**Table of mean nearest-neighbour distance, band gap and density for crystals that contain potassium**

Here are calculated mean nearest-neighbour distance, band gap and density for 14 crystals that contain potassium. The calculations were done with AM05 in SIESTA 5.4.2. Mean atomic masses are not from the calculations but from the formulas.

| crystal | structure | mean nearest-neighbour distance (Å) | band gap (eV) | mean atomic mass (u) | density (g/cm³) |
|---|---|---|---|---|---|
| KMoO4 | I4_1/a | 1.9474 | 0.00 | 33.2 | 3.29 |
| K2FeCuF6 | P4/mmm | 2.1596 | 0.00 | 31.2 | 3.70 |
| KLaNb2O6 | P4/mmm | 2.1666 | 0.00 | 46.0 | 5.85 |
| KCr2TlF6 | Fm-3m | 2.2537 | 0.00 | 46.1 | 5.31 |
| K4HgAs2 | R-3m | 2.9990 | 0.86 | 72.4 | 3.18 |
| CsK2P | Heusler | 3.5192 | 1.16 | 60.5 | 3.00 |
| KMgAs | P4/nmm | 2.9741 | 1.25 | 46.1 | 2.85 |
| KTiBiO4 | P4/nmm | 2.1101 | 2.27 | 51.4 | 6.07 |
| RbKH2 | P4/mmm | 2.9442 | 2.77 | 31.6 | 2.06 |
| K4TiO4 | P-1 | 2.1915 | 3.43 | 29.8 | 2.62 |
| KBaI2Br | P4/mmm | 3.4801 | 3.57 | 102.0 | 3.07 |
| K2ICl | P4/mmm | 3.4116 | 4.45 | 60.1 | 2.51 |
| K2BrCl | R-3m | 3.2274 | 4.65 | 48.4 | 2.34 |
| KNa2Cl3 | Immm | 2.8688 | 5.00 | 31.9 | 2.02 |

Crystals with a higher mean atomic mass mostly have a larger mean nearest-neighbour distance as well, though not in every case. KTiBiO4 does not fit the trend. Compared with RbKH2, its mean atomic mass is higher (51.4 u against 31.6 u), while its mean nearest-neighbour distance is smaller (2.1101 Å against 2.9442 Å). The largest mean nearest-neighbour distance in the table belongs to CsK2P (3.5192 Å), the smallest to KMoO4 (1.9474 Å).